## Maximum zone-centre phonon frequency without LO shift, lattice parameter a, minimum optical phonon frequency and isotopically pure lattice thermal conductivity at 300 K computed for a set of crystals with the spinel structure that contain sulfur

We calculated maximum zone-centre phonon frequency without LO shift, lattice parameter a, minimum optical phonon frequency and isotopically pure lattice thermal conductivity at 300 K for 8 crystals with the spinel structure that contain sulfur. All values come from PBEsol calculations carried out in VASP 6.6.1.

```
crystal,"max. phonon at Γ, no LO shift (cm⁻¹)",a (Å),min. optical phonon at Γ (cm⁻¹),"lattice thermal conductivity at 300 K, single isotopes (W/(m K))"
In2CdS4,350.9,10.86,46.35,5
MgIn2S4,345.7,10.76,47.27,6
ZnIn2S4,349.8,10.59,47.95,6
Al2HgS4,434.6,10.28,66.98,4
Al2CdS4,432.0,10.25,96.40,8
MgAl2S4,422.9,10.15,128.65,11
Mg2SiS4,465.6,10.13,101.81,9
ZnAl2S4,443.8,9.97,121.51,12
```

There is a general tendency for a higher maximum zone-centre phonon frequency without LO shift to go with a smaller lattice parameter a. The comparison of Al2HgS4 with MgAl2S4 runs against the tendency: the maximum zone-centre phonon frequency without LO shift of Al2HgS4 is higher (434.6 cm⁻¹ against 422.9 cm⁻¹), whereas its lattice parameter a is larger (10.28 Å against 10.15 Å). The highest maximum zone-centre phonon frequency without LO shift in the table belongs to Mg2SiS4 (465.6 cm⁻¹), the lowest to MgIn2S4 (345.7 cm⁻¹).